## Computed change in volume per atom and distance to the site's neighbours of point defects in crystals that contain gold

This table lists change in volume per atom and distance to the site's neighbours for 11 point defects in crystals that contain gold. All values were calculated with PBEsol in VASP 6.6.1.

```
crystal      crystal structure                      defect  change in volume (%)  mean distance to neighbours (Å)
Au5Sb                      R32   P-doped, cell of 24 atoms                -1.326                            2.936
InAg3Au2Sn2                 Pm                    8.33% Pd                -1.030                            2.957
Au3Sn2Sb4                P-3m1                    6.25% Ga                -1.007                            2.799
Au2PbP2                   Cmcm  Sb-doped, cell of 30 atoms                -0.286                            3.133
Au3Pt               Cu3Au type  Zn-doped, cell of 32 atoms                -0.164                            2.836
In2AuSn2                  Aea2                      25% Zn                -0.078                            2.835
InAgAu            half-Heusler  Sn-doped, cell of 24 atoms                 0.004                            2.741
CaCdAu2                Heusler  Ag-doped, cell of 32 atoms                 0.105                            3.001
YAuSn                   P6_3mc                    16.7% Cd                 0.824                            2.974
Cs4Au7Sn2                 R-3m  Bi-doped, cell of 26 atoms                 1.887                            2.825
CuAuSn2                  P-3m1                      25% Hg                 2.241                            2.860
```

The distance to the site's neighbours ranges from 2.741 Å for Sn-doped InAgAu to 3.133 Å for Sb-doped Au2PbP2. Sorting by distance to the site's neighbours gives no clear order in change in volume per atom. In2AuSn2 with 25% Zn and Bi-doped Cs4Au7Sn2 are close in distance to the site's neighbours (2.835 Å and 2.825 Å). They are far apart in change in volume per atom (-0.078 % and 1.887 %).